# Work function and density of states near the Fermi level of films that contain carbon, a worked exercise

We begin with a table of 10 films that contain carbon, giving the work function and density of states near the Fermi level of each as calculated with r2SCAN in the program VASP. It should be borne in mind that the atomic positions and cell shapes come from a prior relaxation with PBEsol.

```
crystal         crystal structure    film  work function (eV)  DOS within 0.2 eV of the Fermi level (states/eV per atom)
ZrTiC2(010)                  Pmmn   6.8 Å                 4.0                                                      0.157
Ti2CN(110)                 P4/mmm   6.4 Å                 3.4                                                      0.288
TaNbC2(110)                P4/mmm   6.7 Å                 3.4                                                      0.346
TiTa2W2C5(110)             I4/mmm   6.6 Å                 3.8                                                      0.511
WSiC2(11-20)                 P3m1   4.6 Å                 4.4                                                      0.407
TaW2C3(11-20)               P-6m2   5.9 Å                 4.5                                                      0.535
Ta2NbC3(10-11)              P-62m  10.0 Å                 4.7                                                      0.335
NbSiC2(11-20)              P6_3mc   8.0 Å                 3.8                                                      0.336
TaNb2C3(001)               I4/mmm   6.7 Å                 3.3                                                      0.338
TaVC2(110)                 P4/mmm  10.8 Å                 3.8                                                      0.506
```

No clear tendency links the work functions to the densities of states near the Fermi level of these crystals. The work function is largest for Ta2NbC3(10-11) (4.7 eV) and smallest for TaNb2C3(001) (3.3 eV).